### The Young's modulus and elastic constant C44 of crystals that contain gallium

For 21 crystals that contain gallium, the Young's modulus and elastic constant C44 given below were calculated with PET-MAD-S 1.6 using UPET.

| crystal | structure | Young's modulus (GPa) | C44 (GPa) |
|---|---|---|---|
| GaAgTe2 | I-42d | 44.7 | 22.5 |
| LaAlGaSb3 | P3m1 | 47.7 | 11.9 |
| Ga2Au | antifluorite | 52.9 | 27.6 |
| GaInSe2 | P4/mmm | 61.2 | 21.0 |
| BaAlGa | P-6m2 | 62.8 | 24.6 |
| Ga3InSb4 | P-4m2 | 65.7 | 33.9 |
| AlGa2Sb3 | P3m1 | 69.3 | 24.0 |
| Ga2Pd | I4/mcm | 70.1 | 34.0 |
| LaGaPt | P-62m | 73.5 | 40.3 |
| LiGaPdH6 | P-31c | 74.3 | 38.9 |
| Y3GaCdS7 | P6_3 | 84.8 | 37.7 |
| Al3GaInAs5 | R3m | 91.8 | 32.2 |
| Ga4BSb3As2 | R3m | 98.0 | 35.5 |
| GaAl3As4 | P-43m | 99.8 | 52.0 |
| GaAlAs2 | R3m | 100.4 | 35.3 |
| GaNi | CsCl type | 108.8 | 94.9 |
| Ta2Ga3 | P4/m | 119.7 | 74.8 |
| GaCu2BS4 | I-4 | 119.7 | 62.5 |
| AlGa2P3 | I-4m2 | 120.5 | 63.0 |
| AlGaIn2N4 | P3m1 | 199.3 | 62.7 |
| AlGaMo6 | Pm-3 | 293.6 | 99.4 |

In most pairs of crystals, the one whose Young's modulus is higher also has the higher elastic constant C44. Take GaAlAs2 and LaGaPt. The Young's modulus of GaAlAs2 is higher, 100.4 GPa against 73.5 GPa, but its elastic constant C44, 35.3 GPa, is lower than that of LaGaPt, 40.3 GPa. Another counterexample is AlGaIn2N4, whose Young's modulus is higher than that of GaNi (199.3 GPa against 108.8 GPa), while its elastic constant C44, at 62.7 GPa, is lower than the 94.9 GPa of GaNi.